# Computed band gaps for crystals of space group Fmm2

The table below lists the band gaps of 10 crystals of space group Fmm2, calculated with PBEsol in VASP 6.6.1. Unlike the other columns, the mean atomic mass comes from the chemical formula, not from the calculations.

```
crystal	mean atomic mass (u)	band gap (eV)
Si3CO8	18.69	5.422
Y3GeN3O2	45.93	2.269
Zr2HfSnS2O6	53.31	1.895
Ca2Hf2S3O3	58.13	1.558
Zr2HfSnSe2O6	61.13	1.270
Zn2Cd2Se3S	78.07	0.827
Pd12Sn3Sb	109.68	0.000
Si3C	24.07	0.000
Rb2OsBr3Cl3	78.58	0.000
Zr2HfSnTe2O6	69.24	0.000
```

In most cases a crystal with a larger band gap than another has a lower mean atomic mass. Si3C and Zr2HfSnSe2O6 break the rule: Zr2HfSnSe2O6 has a larger band gap (1.270 eV against 0.000 eV) and still a higher mean atomic mass (61.13 u against 24.07 u).